### Crystals of space group P3m1 that contain antimony: calculated elastic constant C13 and lattice parameter a

For this part of the work we calculated the elastic constant C13 and lattice parameter a of 19 crystals of space group P3m1 that contain antimony, using PBEsol as implemented in VASP 6.6.1, and the results are collected in the table below.

```
crystal      C13 (GPa)  a (Å)
B3SbAsP             43   3.43
MgSiSbN             27   3.75
Ga2SbAsN2           42   3.79
Al4SbAs2P           36   4.05
Ga2SbP              28   4.07
Ga3SbAs2            30   4.12
Ga4Sb2AsP           27   4.12
Mg3SbP              28   4.35
AlIn2Sb2P           31   4.38
Al3Ga2InSb6         25   4.38
AlGaBiSb            22   4.39
AlGa2InSb4          25   4.39
Al2GaInSb4          26   4.40
Al2InSb3            28   4.44
CaCd2SbP            31   4.45
AlGaIn2Sb4          24   4.47
GaIn2Sb3            26   4.52
Ca2SbI              19   4.66
NaSbTe2              5   5.20
```

Of all the entries, B3SbAsP shows the highest elastic constant C13, namely 43 GPa, and NaSbTe2 the lowest, namely 5 GPa. There is a general tendency for the elastic constant C13 to be lower where the lattice parameter a is larger, even if not every crystal follows it. The comparison between AlIn2Sb2P and MgSiSbN runs the other way. Although the lattice parameter a of AlIn2Sb2P is larger, at 4.38 Å against 3.75 Å, its elastic constant C13 is higher, at 31 GPa against 27 GPa. If we group together the 5 crystals that contain arsenic, their mean elastic constant C13 comes to 36 GPa, while the other crystals average 25 GPa.